Calculated values (PET-OMat-S, UPET) of the maximum shift of a host atom, outward shift of the neighbours and defect formation energy are tabulated for 20 point defects in crystals that contain silicon.

| crystal | crystal structure | defect | max. shift of a host atom (Å) | mean outward shift of neighbours (Å) | defect formation energy (eV) |
|---|---|---|---|---|---|
| SiGeSn2 | P3m1 | Sn vacancy (next to 4 Sn), cell of 31 atoms | 0.616 | −0.55 | 0.67 |
| Mg2SiSnN4 | I-4 | Si-on-Sn antisite, cell of 32 atoms | 0.284 | −0.28 | −2.78 |
| Cu2SiTe3 | Imm2 | Si-on-Te antisite (next to 2 Cu and 2 Si), cell of 30 atoms | 0.269 | −0.25 | 1.00 |
| MoSi2C3 | P3m1 | C-on-Si antisite (site 1 of 4), cell of 48 atoms | 0.226 | −0.20 | 3.67 |
| Si3Ge | P3m1 | Si vacancy (site 7 of 9), cell of 35 atoms | 0.358 | −0.19 | 3.33 |
| Si3N4 | P31c | N-on-Si antisite (site 2 of 2), cell of 28 atoms | 0.269 | −0.11 | 6.83 |
| Si6GeSn | P-42m | Si-on-Ge antisite, cell of 32 atoms | 0.045 | −0.04 | −0.03 |
| ZrTi3Si8 | Amm2 | Si vacancy (next to 4 Si and 4 Ti), cell of 35 atoms | 0.113 | −0.01 | 1.35 |
| CoSi2 | R-3m | Co-on-Si antisite, −2.25% biaxial strain in the (111) plane, cell of 24 atoms | 0.034 | −0.01 | 2.11 |
| SnSiO4 | Cmmm | Sn vacancy, −1.5% biaxial strain in the (010) plane, cell of 23 atoms | 0.216 | 0.01 | 8.16 |
| BaSi2 | P6/mmm | Ba vacancy, cell of 35 atoms | 0.065 | 0.02 | 2.64 |
| SiGe | P3m1 | Ge-on-Si antisite (next to 1 Ge and 3 Si), cell of 24 atoms | 0.047 | 0.04 | 0.02 |
| SiC | R3m | C vacancy (site 2 of 5), cell of 39 atoms | 0.072 | 0.06 | 3.61 |
| W2MoSi5Ge | Fmm2 | Ge-on-W antisite, cell of 27 atoms | 0.095 | 0.07 | 4.49 |
| Si3Ge3N8 | Imm2 | Ge-on-Si antisite (6-fold site), cell of 28 atoms | 0.083 | 0.07 | 2.58 |
| Ta2CoNiSi2 | R3m | Ni-on-Si antisite (next to 3 Co and 1 Ni), cell of 24 atoms | 0.108 | 0.09 | 1.23 |
| HfSi4GeN8 | I-4 | Ge-on-Si antisite, cell of 28 atoms | 0.115 | 0.10 | 2.39 |
| Si4SnC5 | P3m1 | Si-on-C antisite (site 2 of 5), cell of 40 atoms | 0.277 | 0.23 | 3.31 |
| ZrCo2Si2 | I4/mmm | Zr-on-Co antisite, cell of 25 atoms | 0.256 | 0.25 | 2.69 |
| Ti3MoSi2C6 | C2 | Si vacancy, cell of 35 atoms | 0.518 | 0.45 | 3.31 |

In this set, the maximum shift of a host atom and the outward shift of the neighbours appear unrelated.

Neutral defects are assumed throughout. The energies are referred to exchange of atoms with the pure elements.